# Crystals of space group P31m that contain tellurium: lattice parameter c, elastic constant C33 and Young's modulus from calculations

For 7 crystals of space group P31m that contain tellurium we calculated the lattice parameter c, elastic constant C33 and Young's modulus with PET-OMAD-S in UPET, and the table collects the results.

```
crystal,c (Å),C33 (GPa),Young's modulus (GPa)
Be5CdTe6,6.695,115.43,76.3
Zn6Te2SeS3,6.573,118.73,72.2
Zn3Hg3TeSe2S3,6.746,106.23,51.9
Cd6TeSe2S3,6.973,84.17,40.2
ZnHg5Te6,7.471,76.28,36.6
Mg6Te2SeS3,6.816,62.09,33.5
Mg5ZnTe6,7.363,61.12,33.4
```

If you scan the lattice parameter c column, the top value belongs to ZnHg5Te6 with 7.471 Å and the bottom value to Zn6Te2SeS3 with 6.573 Å. In general, a higher elastic constant C33 comes with a smaller lattice parameter c in this table, with some exceptions. One pair that breaks the pattern is Cd6TeSe2S3 and Mg6Te2SeS3. The elastic constant C33 of Cd6TeSe2S3 is 84.17 GPa and that of Mg6Te2SeS3 is 62.09 GPa, yet the lattice parameter c of Cd6TeSe2S3, 6.973 Å, is larger than the 6.816 Å of Mg6Te2SeS3.